Table of crystals that contain zinc: minimum direct gaps

Below, the minimum direct gaps of 7 crystals that contain zinc are shown. These values were obtained from PBEsol calculations in SIESTA. For the structures, an earlier relaxation with PBE was used. The column of mean atomic mass comes from the formula, not from the calculations.

| crystal | minimum direct gap (eV) | mean atomic mass (u) |
|---|---|---|
| Zn7HgSe4S4 (Pm) | 1.125 | 68.90 |
| Zn6TeCN2 (Pmn2_1) | 0.669 | 55.99 |
| Mg3ZnSi2O8 (R-3m) | 3.448 | 23.03 |
| Mg5ZnSe5S (Pm) | 2.206 | 51.15 |
| Mg2ZnCdO4 (Cm) | 1.117 | 36.30 |
| Ca3Zn6BiAs3P2 (P31m) | 0.372 | 67.21 |
| Zn2SiO4 (I-42d) | 2.726 | 31.83 |

When the crystals are compared, a larger minimum direct gap is usually matched by a lower mean atomic mass. Against this tendency, the mean atomic mass of Zn7HgSe4S4 (68.90 u) is higher than that of Zn6TeCN2 (55.99 u), although Zn7HgSe4S4 has a larger minimum direct gap (1.125 eV against 0.669 eV). The minimum direct gap ranges from 0.372 eV for Ca3Zn6BiAs3P2 to 3.448 eV for Mg3ZnSi2O8.